Computed formation energy and density of states near the Fermi level across crystals of space group I4mm

For 8 crystals of space group I4mm, the formation energy and density of states near the Fermi level were calculated in GPAW 26.7.0 at the r2SCAN level and are listed below. Mean atomic mass in the table comes from the chemical formula, not from the calculations.

| crystal | formation energy (eV/atom) | mean atomic mass (u) | DOS within 0.2 eV of the Fermi level (states/eV per atom) |
|---|---|---|---|
| SrPd2BiAs | -0.6972 | 117 | 0.40 |
| CoNiRuSi6 | -0.3543 | 43 | 0.32 |
| SrPtSi3 | -0.6751 | 73 | 0.29 |
| NbWO5 | -2.3891 | 51 | 0.27 |
| AlWMo | -0.0858 | 102 | 0.74 |
| HfTiNbC3 | -0.9487 | 59 | 0.24 |
| SrPtSn3 | -0.6459 | 128 | 0.32 |
| SrPtGe3 | -0.6565 | 100 | 0.32 |

As a general tendency, a higher formation energy goes with a higher density of states near the Fermi level in this table. One exception: CoNiRuSi6 has the higher formation energy (-0.3543 eV/atom against -0.6972 eV/atom for SrPd2BiAs), yet its density of states near the Fermi level (0.32 states/eV per atom) is lower than that of SrPd2BiAs (0.40 states/eV per atom). At the top of the density of states near the Fermi level range sits AlWMo with 0.74 states/eV per atom. At the bottom is HfTiNbC3 with 0.24 states/eV per atom. Not all of these crystals are known to be makeable. Calculations of this kind do not settle the question, and some exist only on paper.